# Point defects in crystals that contain phosphorus: calculated change in volume per atom and density of states near the Fermi level

For 9 point defects in crystals that contain phosphorus, the change in volume per atom and density of states near the Fermi level were computed with r2SCAN+rVV10. The program used was the unnamed code. The table summarises the results.

| crystal | crystal structure | defect | change in volume (%) | DOS within 0.4 eV of the Fermi level (states/eV per atom) |
|---|---|---|---|---|
| AlBP2 | C2/m | C-doped, cell of 48 atoms | -2.5 | 0.067 |
| Sc2BiP | P6_3/mmc | Sn-doped, cell of 32 atoms | -0.6 | 0.482 |
| Ti5Ni4P4 | I4/m | Co-doped, cell of 26 atoms | -0.2 | 0.661 |
| Ti2SbP | P6_3/mmc | 12.5% Cd | 0.0 | 0.528 |
| Al2Ga4PN5 | P3m1 | Zn-doped, cell of 48 atoms | 0.1 | 0.035 |
| TaNb3PN3 | Pm | O-doped, cell of 32 atoms | 0.2 | 0.135 |
| Ba3Zn2Au2P4 | P-3m1 | Hg-doped, cell of 44 atoms | 0.7 | 0.142 |
| ThNi2P2 | P4/nmm | 12.5% Ba | 1.1 | 0.389 |
| MoP | WC type | Pb-doped, cell of 36 atoms | 3.4 | 0.414 |

Among these crystals, the change in volume per atom is largest for Pb-doped MoP and smallest for C-doped AlBP2, with values of 3.4 % and -2.5 % respectively. The change in volume per atom does not follow the density of states near the Fermi level in any clear way here.